# Calculated density of states near the Fermi level and work function of films with (110) faces

For 8 films with (110) faces, the table reports the density of states near the Fermi level and work function. All entries come from PBEsol calculations that we run in VASP. A preceding relaxation with PBE provides the crystal structures used here.

\begin{tabular}{lrrrr}
\hline
crystal & crystal structure & film & DOS within 0.2 eV of the Fermi level (states/eV per atom) & work function (eV) \\
\hline
Pt4Ru(110) & I4/mmm & 3.9 Å & 1.53 & 5.7 \\
Ni2AuIr(110) & Pmmm & 4.3 Å & 1.48 & 5.3 \\
CoNiSi2(110) & – & 9 Å, Co at the surface & 0.57 & 5.0 \\
AlPt(110) & P4/mmm & 13.7 Å & 0.33 & 4.9 \\
CoSi2(110) & fluorite & 5.7 Å & 0.48 & 4.9 \\
NiSi2(110) & fluorite & 11.5 Å & 0.27 & 4.7 \\
Cu(110) & fcc & 19.3 Å & 0.33 & 4.4 \\
Al2Cu(110) & Immm & 11.3 Å & 0.36 & 4.1 \\
\hline
\end{tabular}

The largest work function belongs to Pt4Ru(110) (5.7 eV) and the smallest work function to Al2Cu(110) (4.1 eV). The work function and the density of states near the Fermi level follow a common trend: where the work function is larger, the density of states near the Fermi level is usually higher too. Compared with Al2Cu(110), NiSi2(110) has a larger work function (4.7 eV against 4.1 eV), yet a lower density of states near the Fermi level (0.27 states/eV per atom against 0.36 states/eV per atom), contrary to the trend.